### Band gaps for a set of crystals of four elements

Given below are band gaps of 10 crystals of four elements, as calculated with PBE+rVV10L using VASP. Prior to these calculations, all structures had been relaxed with rVV10. The mean atomic mass is given by the chemical formula alone and was not calculated.

```
crystal     structure  band gap (eV)  mean atomic mass (u)
Re3WSe6S2        P3m1          0.000                 106.7
ScGe2SbTe5       P3m1          0.421                 105.6
ZrHf2VSe8       P-3m1          0.000                  94.2
WMo3Se6S2        P3m1          0.516                  84.1
AlGaB2Sb4        Pmm2          0.000                  75.7
GaInAsN           R3m          0.000                  68.4
GaAsP2Se6          R3          0.504                  68.0
AlGaB2As4        Pmm2          0.801                  52.3
AlGaB2P4         Pmm2          1.212                  30.3
AlGaB2N4         Pmm2          2.429                  21.8
```

Going down a group in the series AlGaB2N4 2.429 eV, AlGaB2P4 1.212 eV, AlGaB2As4 0.801 eV, AlGaB2Sb4 0.000 eV, the band gap goes down at every step. A tendency is seen: as the mean atomic mass rises, the band gap mostly falls. Compare ScGe2SbTe5 (mean atomic mass 105.6 u, band gap 0.421 eV) with AlGaB2Sb4 (mean atomic mass 75.7 u, band gap 0.000 eV). ScGe2SbTe5 has the higher mean atomic mass, yet the larger band gap. Averaged over the 4 crystals that contain boron, the band gap is 1.111 eV. Over the remaining crystals it is 0.240 eV.